# Minimum direct gaps in crystals that contain arsenic

This entry lists 10 crystals that contain arsenic together with their minimum direct gaps, which I obtained from revPBE calculations in GPAW 26.7.0. I used structures relaxed with PBEsol as input for these calculations. The mean atomic mass is determined by the formula and is not a computed result.

| crystal | mean atomic mass (u) | minimum direct gap (eV) |
|---|---|---|
| Ga2In2As3P (P3m1) | 78.1 | 0.2 |
| NaAsF6 (R-3) | 26.5 | 5.6 |
| In6AsP5 (C222) | 76.6 | 0.6 |
| KZnAs (P6_3/mmc) | 59.8 | 0.6 |
| AlGa2InAs4 (Cm) | 72.6 | 0.5 |
| VZn2AsO7 (C2/m) | 33.5 | 2.5 |
| GaIn2AsP2 (Imm2) | 72.7 | 0.5 |
| Al3Ga2AsP4 (Cm) | 41.9 | 2.0 |
| OsAsS (P2_1/c) | 99.1 | 1.5 |
| Al3As2P (Cc) | 43.6 | 1.7 |

- As a rule, a larger minimum direct gap goes with a lower mean atomic mass in this table.
- Compare OsAsS with AlGa2InAs4: the first has the larger minimum direct gap (1.5 eV against 0.5 eV) and still the higher mean atomic mass (99.1 u against 72.6 u).
- Averaged over the 4 crystals that contain indium, the minimum direct gap is 0.5 eV. For the rest it is 2.3 eV.
- The largest minimum direct gap here belongs to NaAsF6, at 5.6 eV. At the other end is Ga2In2As3P, with 0.2 eV.